Each row is one of 6 crystals that contain mercury. The columns give the density, Fermi velocity and volume per atom. These were calculated in VASP 6.6.1 with rSCAN.

```
crystal             density (g/cm³)  mean Fermi velocity (×10⁵ m/s)  volume per atom (Å³)
LiHg (CsCl type)               9.66                            12.4                17.831
AuHg3 (Cu3Au type)            15.13                            10.0                21.910
YHg (CsCl type)                9.43                             4.6                25.502
HgSnTeSe (Pmm2)                7.47                             7.1                29.217
HgPbTe2 (R-3m)                 8.71                             6.1                31.584
BaHgBi (P-6m2)                 8.16                             3.8                37.104
```

Crystals with a higher Fermi velocity mostly have a smaller volume per atom. Compare HgSnTeSe and YHg. HgSnTeSe has a higher Fermi velocity, 7.1 ×10⁵ m/s against 4.6 ×10⁵ m/s. Yet its volume per atom is larger, 29.217 Å³ against 25.502 Å³. The Fermi velocity ranges from 3.8 ×10⁵ m/s for BaHgBi to 12.4 ×10⁵ m/s for LiHg.